Unnamed-code calculations at the r2SCAN level gave the density of states near the Fermi level, degree of spin polarisation near the Fermi level and Fermi velocity of 12 crystals that contain iron shown in the table.

```
crystal   structure  DOS within 0.2 eV of the Fermi level (states/eV per atom)  degree of spin polarisation (%)  mean Fermi velocity (×10⁵ m/s)
MnAlFe2     Heusler                                                       0.91                            46.21                             2.7
FeCoNi2       F-43m                                                       1.00                            71.57                             2.8
Fe2CoPb       F-43m                                                       0.83                            60.84                             3.1
Mn2FeCo       F-43m                                                       0.78                            60.66                             3.2
Fe2CoGe       F-43m                                                       0.67                            40.78                             3.7
Fe2RuSn       F-43m                                                       0.66                            38.28                             3.7
FePd           R-3m                                                       0.85                            68.83                             3.9
MnFe3    Cu3Au type                                                       0.63                            53.33                             4.2
Fe2IrSn       F-43m                                                       0.58                            34.98                             4.3
TaFeRu2     Heusler                                                       0.28                            24.60                             5.0
Fe3As    Cu3Au type                                                       0.39                            19.22                             5.4
AlFeCo2     Heusler                                                       0.28                            32.32                             6.0
```

The degree of spin polarisation near the Fermi level ranges from 19.22 % for Fe3As to 71.57 % for FeCoNi2. For most crystals in the table, a higher density of states near the Fermi level corresponds to a higher degree of spin polarisation near the Fermi level. MnAlFe2 has a higher density of states near the Fermi level than Fe2CoPb (0.91 states/eV per atom against 0.83 states/eV per atom), but its degree of spin polarisation near the Fermi level is lower (46.21 % against 60.84 %).